Below, the table shows the volume per atom and density of 7 crystals with the rock-salt structure that contain nitrogen, as we calculate them with LDA in VASP. The mean atomic mass does not come from the calculations. It follows directly from the chemical formula.

| crystal | mean atomic mass (u) | volume per atom (Å³) | density (g/cm³) |
|---|---|---|---|
| BN | 12.41 | 5.18 | 4.0 |
| AlN | 20.49 | 8.08 | 4.2 |
| VN | 32.47 | 8.28 | 6.5 |
| GaN | 41.87 | 9.18 | 7.6 |
| HfN | 96.25 | 11.11 | 14.4 |
| LuN | 94.49 | 12.72 | 12.3 |
| CeN | 77.06 | 15.33 | 8.3 |

- At 15.33 Å³, the volume per atom of CeN is the largest volume per atom in the table. The smallest volume per atom belongs to BN, with 5.18 Å³.
- Most crystals follow one pattern here: the higher the mean atomic mass, the larger the volume per atom.
- The trend breaks for HfN and CeN. Although the mean atomic mass of HfN is higher (96.25 u, compared with 77.06 u for CeN), the volume per atom of HfN is smaller (11.11 Å³, compared with 15.33 Å³).
- The series BN 5.18 Å³, AlN 8.08 Å³, GaN 9.18 Å³ replaces one element by the next one down its group, and each step raises the volume per atom.